### Results for crystals that contain sulfur: bulk modulus and Poisson's ratio

The table lists the bulk modulus and Poisson's ratio of 9 crystals that contain sulfur, which I calculated with PET-OMAD-S in UPET 0.3.1.

```
crystal         structure  bulk modulus (GPa)  Poisson's ratio
Al3GaTe2S4             Cm               28.75           0.2121
PdSeS              Pca2_1               38.37           0.2698
InTlTeS4              I-4               18.03           0.2316
NbAg3Te2S2           Cmm2               26.43           0.2902
Mg3Cd5Hg2Se8S2         Pm               50.72           0.3757
K5PS4Cl2             Amm2               14.51           0.2628
Ge8Se5S3             P2/m               63.89           0.2748
CdHg2Se2S          Cmc2_1               53.00           0.3803
ZnHg3Te2SeS            Cm               48.07           0.3599
```

CdHg2Se2S has the highest Poisson's ratio in the table (0.3803), and Al3GaTe2S4 has the lowest Poisson's ratio (0.2121). Crystals with a higher Poisson's ratio mostly have a higher bulk modulus as well.

NbAg3Te2S2 and PdSeS go against this. NbAg3Te2S2 has the higher Poisson's ratio of the two (0.2902 against 0.2698), but its bulk modulus of 26.43 GPa is lower than the 38.37 GPa of PdSeS. For the 3 crystals that contain mercury, the Poisson's ratio averages 0.3720, while the others average 0.2569. With a Poisson's ratio of 0.2698 for PdSeS and 0.2748 for Ge8Se5S3, the two are close, yet the bulk modulus differs clearly: 38.37 GPa against 63.89 GPa.